Computed distance to the site's neighbours, change in volume per atom and gap between filled and empty levels in sulfur-doped crystals

Calculations with PBEsol in the unnamed code give the distance to the site's neighbours, change in volume per atom and gap between filled and empty levels of the 9 sulfur-doped crystals listed here.

```
crystal	crystal structure	defect	mean distance to neighbours (Å)	change in volume (%)	gap between filled and empty levels (eV)
KCl	Immm	S-doped, −1% biaxial strain in the (110) plane, cell of 32 atoms	3.1600	0.70	0.265
InAs	I-4m2	S-doped, −3% biaxial strain in the (001) plane, cell of 32 atoms	2.6266	0.39	0.000
Al4GaInAs2P4	C2	S-doped, cell of 36 atoms	2.4847	-0.66	0.000
GaIn3BiAs3	Amm2	S-doped, cell of 32 atoms	2.6686	0.53	0.000
Cs3RbI2Br2	R-3m	S-doped, cell of 32 atoms	3.6177	-1.49	0.000
AlAgO2	Pna2_1	S-doped, cell of 32 atoms	2.2532	3.58	0.383
SiC	zinc blende	S-doped, cell of 54 atoms	2.2003	1.65	0.034
In2Ge2O7	Fd-3m	S-doped, cell of 44 atoms	2.2492	3.38	0.577
InSb	wurtzite	S-doped, cell of 36 atoms	2.6872	-1.00	0.000
```

As a rule, the crystals with the larger change in volume per atom are also those whose gap between filled and empty levels is larger. S-doped AlAgO2 and S-doped In2Ge2O7 go against this tendency. The change in volume per atom of S-doped AlAgO2 is larger (3.58 % against 3.38 %), while its gap between filled and empty levels is smaller: 0.383 eV against 0.577 eV. The largest change in volume per atom in the table belongs to S-doped AlAgO2 (3.58 %), the smallest to S-doped Cs3RbI2Br2 (−1.49 %).